Calculated formation energy, mean nearest-neighbour distance and net spin moment per atom of crystals of three elements

Using the unnamed code, PBEsol calculations were carried out for 7 crystals of three elements. The table holds their calculated formation energy, mean nearest-neighbour distance and net spin moment per atom. The mean atomic masses were derived from the formulas alone.

```
crystal,formation energy (eV/atom),mean nearest-neighbour distance (Å),mean atomic mass (u),net moment per atom (μB)
Fe5CoNi4 (P2/m),-0.03,2.4606,57,1.6
FeCoNi6 (Cmmm),-0.03,2.4532,58,1.1
NdBC (I4mm),0.21,1.7597,56,1.0
ZrCr2N3 (I4/mmm),-0.90,2.0265,40,0.9
MnCoSb6 (C2/m),-0.09,2.5200,106,0.2
In2CoNi (P4/mmm),-0.01,2.6745,87,0.2
Mn2PCl (Cm),-0.14,2.2374,44,0.0
```

Where the mean atomic mass was higher, the mean nearest-neighbour distance was usually larger too. An exception appeared between FeCoNi6 and Fe5CoNi4. The mean atomic mass was 58 u for FeCoNi6 and 57 u for Fe5CoNi4, but the mean nearest-neighbour distance was 2.4532 Å and 2.4606 Å, so the mean nearest-neighbour distance of FeCoNi6 was smaller. The largest mean nearest-neighbour distance in the table belonged to In2CoNi (2.6745 Å), the smallest to NdBC (1.7597 Å).